## Computed maximum shift of a host atom, density of states near the Fermi level and outward shift of the neighbours of point defects in crystals that contain germanium

Here I collect 17 point defects in crystals that contain germanium and give their maximum shift of a host atom, density of states near the Fermi level and outward shift of the neighbours, each calculated with PBEsol using GPAW.

```
crystal     crystal structure                                                       defect  max. shift of a host atom (Å)  DOS within 0.4 eV of the Fermi level (states/eV per atom)  mean outward shift of neighbours (Å)
Si3Ge2C                  P3m1                   Si vacancy (next to 1 C), cell of 23 atoms                           0.39                                                        0.2                                  0.22
Ge2PbC3                  P3m1            Pb-on-Ge antisite (site 2 of 2), cell of 24 atoms                           0.18                                                        0.2                                  0.15
Ge3Sn                     R3m  Sn-on-Ge antisite (next to 3 Ge and 1 Sn), cell of 28 atoms                           0.13                                                        0.1                                  0.13
Nb3Ge                   Pm-3n                                 Ge vacancy, cell of 31 atoms                           0.02                                                        1.1                                  0.02
YTiGe                  P4/nmm                                  Y vacancy, cell of 23 atoms                           0.20                                                        1.1                                  0.01
Ti4Si3Ge                 Fmmm                                 Ge vacancy, cell of 31 atoms                           0.11                                                        0.7                                 -0.05
HfNi2PdGe2               P4mm                          Ni-on-Hf antisite, cell of 24 atoms                           0.19                                                        0.7                                 -0.07
Si2GeC                     P1                    C vacancy (site 2 of 3), cell of 35 atoms                           0.41                                                        0.1                                 -0.07
Na6GeSe                 P-6m2                   Na vacancy (3-fold site), cell of 23 atoms                           0.71                                                        0.2                                 -0.10
Si2GeSn                  P3m1                          Si-on-Sn antisite, cell of 36 atoms                           0.17                                                        0.1                                 -0.17
Si4Ge3C                  Amm2            C-on-Si antisite (next to 4 Ge), cell of 32 atoms                           0.30                                                        0.1                                 -0.29
CaGaGe               P6_3/mmc                                 Ge vacancy, cell of 35 atoms                           0.40                                                        0.3                                 -0.32
Si7Ge2C                    Cm         Ge vacancy (next to 2 Ge and 2 Si), cell of 29 atoms                           0.60                                                        0.1                                 -0.37
Si2Ge3Sn                 P3m1                                 Sn vacancy, cell of 23 atoms                           0.62                                                        0.3                                 -0.41
Si7Ge                      R3                   Si vacancy (site 3 of 3), cell of 31 atoms                           1.05                                                        0.2                                 -0.41
Ge                       Ia-3                                 Ge vacancy, cell of 31 atoms                           1.19                                                        0.2                                 -0.44
Ge3C                     P3m1                   Ge vacancy (site 2 of 6), cell of 31 atoms                           0.63                                                        0.2                                 -0.45
```

A larger outward shift of the neighbours usually goes with a smaller maximum shift of a host atom here. Compare the Si vacancy in Si3Ge2C with the Ge vacancy in Ti4Si3Ge. Although the Si vacancy in Si3Ge2C has the larger outward shift of the neighbours, 0.22 Å against -0.05 Å, its maximum shift of a host atom of 0.39 Å is larger than that of the Ge vacancy in Ti4Si3Ge, 0.11 Å. The largest outward shift of the neighbours in the table belongs to the Si vacancy in Si3Ge2C, at 0.22 Å, and the smallest to the Ge vacancy in Ge3C, at -0.45 Å.